# Elastic constant C44, formation energy and Debye temperature of selected crystals that contain ruthenium

The table below lists elastic constant C44, formation energy and Debye temperature for 17 crystals that contain ruthenium, calculated with PET-OMat-S in UPET. Note on the mass column: it is determined by the formula and involves no calculation.

```
crystal            C44 (GPa)  formation energy (eV/atom)  mean atomic mass (u)  elastic Debye temperature (K)
NiIrRu (P3m1)          119.0                      0.0714                 117.3                          437.7
TiTaRu2 (Heusler)       82.9                     -0.5385                 107.7                          338.7
NbRu6Mo (P4/mmm)       171.9                     -0.0555                  99.4                          455.0
Ti2Ru3W (P4/mmm)       110.8                     -0.4197                  97.1                          424.6
Nb8Ru (I4/mmm)          24.5                     -0.1065                  93.8                          267.6
HfPdRuSi2 (I-4m2)       73.9                     -0.6990                  88.4                          396.6
Ru4AsP (P4mm)           49.2                     -0.1096                  85.0                          391.3
TiGaRu2 (P4/mmm)        92.7                     -0.5778                  79.9                          424.4
VFeRu2 (Heusler)       111.9                     -0.0944                  77.2                          444.8
Ti2RuMo (Heusler)       42.3                     -0.3822                  73.2                          361.4
Fe2Ni2Ru (I4mm)        124.6                      0.0551                  66.0                          434.3
Co3Ni3Ru (R3m)          90.5                      0.0895                  64.8                          485.8
RuMo3Si4 (P-6m2)       164.7                     -0.3669                  62.7                          497.6
ZrRu2N3 (P-3m1)        154.5                     -0.2612                  55.9                          603.8
NiRu3Si8 (R-3m)         41.5                     -0.3169                  48.9                          313.1
CoRu2Si6 (P-3m1)        62.2                     -0.3315                  47.7                          366.7
Al5NiRu (R3m)           31.7                     -0.2286                  42.1                          386.6
```

Crystals with a higher elastic constant C44 tend to have a higher Debye temperature as well, though not without exceptions. Fe2Ni2Ru and Co3Ni3Ru do not fit the tendency. The elastic constant C44 of Fe2Ni2Ru is higher (124.6 GPa against 90.5 GPa), while its Debye temperature is lower (434.3 K against 485.8 K). TiTaRu2 and Ru4AsP are another exception: TiTaRu2 has the higher elastic constant C44 (82.9 GPa against 49.2 GPa), yet its Debye temperature is lower (338.7 K against 391.3 K). Of all entries, ZrRu2N3 has the highest Debye temperature, at 603.8 K. Nb8Ru has the lowest, at 267.6 K.